In this experiment 12 crystals of three elements were calculated with SevenNet-l3i5 in SevenNet 0.13.0, and their elastic constant C33, elastic constant C13 and density are set out below.

```
crystal	structure	C33 (GPa)	C13 (GPa)	density (g/cm³)
Cs2CdF4	I4/mmm	52.99	20	4.8
CuAgF2	P4/mmm	58.52	50	6.1
Al2InAs3	P3m1	106.00	36	4.3
Cd2Sn2C3	R3m	160.31	67	7.0
Lu4Ti3O12	R-3	161.42	100	8.0
Cu3Pd3Sn2	R-3m	201.98	85	9.8
Al3Cu3Rh2	P-6m2	230.45	85	6.7
LiAlO2	R-3m	242.73	36	3.3
TaCo2Ru	P4/mmm	245.82	167	12.6
CuGeO3	R-3	253.47	106	6.1
Ta2AsP	P-6m2	338.36	122	11.5
LiTlIr2	P6_3/mmc	434.57	113	14.5
```

No crystal in the table exceeds TaCo2Ru in elastic constant C13 (167 GPa), and none falls below Cs2CdF4 (20 GPa). The elastic constant C13 and the density broadly go together: crystals whose elastic constant C13 is higher mostly have a higher density. An exception is CuGeO3: its elastic constant C13 is higher than that of Cd2Sn2C3 (106 GPa against 67 GPa), yet its density is lower (6.1 g/cm³ against 7.0 g/cm³). A mean elastic constant C13 of 52 GPa is found for the 3 crystals that contain aluminium, and of 92 GPa for the rest.